This table contains 7 crystals of four elements. Their band gap and effective electron mass were not taken from experiment but calculated with r2SCAN+rVV10 in VASP.

| crystal | structure | band gap (eV) | electron mass (mₑ) |
|---|---|---|---|
| GeBi2Sb2Se7 | P3m1 | 0.405 | 0.16 |
| YGaInN3 | Imm2 | 1.119 | 0.13 |
| Li2TaNbO6 | C2 | 4.059 | 1.45 |
| SrAl2B2O7 | R32 | 5.133 | 0.53 |
| In8TeSe6S | P3m1 | 0.678 | 0.12 |
| Ge3SnTeSe3 | Pm | 0.738 | 0.49 |
| NaScSn2O6 | P4/mmm | 2.376 | 0.35 |

Crystals with a larger effective electron mass tend to have a larger band gap as well. One deviation is found for GeBi2Sb2Se7 and YGaInN3. The effective electron mass is 0.16 mₑ for GeBi2Sb2Se7 and 0.13 mₑ for YGaInN3, while the band gap is 0.405 eV and 1.119 eV, so the band gap of GeBi2Sb2Se7 is smaller despite its larger effective electron mass. The largest band gap in the table is found for SrAl2B2O7 (5.133 eV), the smallest for GeBi2Sb2Se7 (0.405 eV).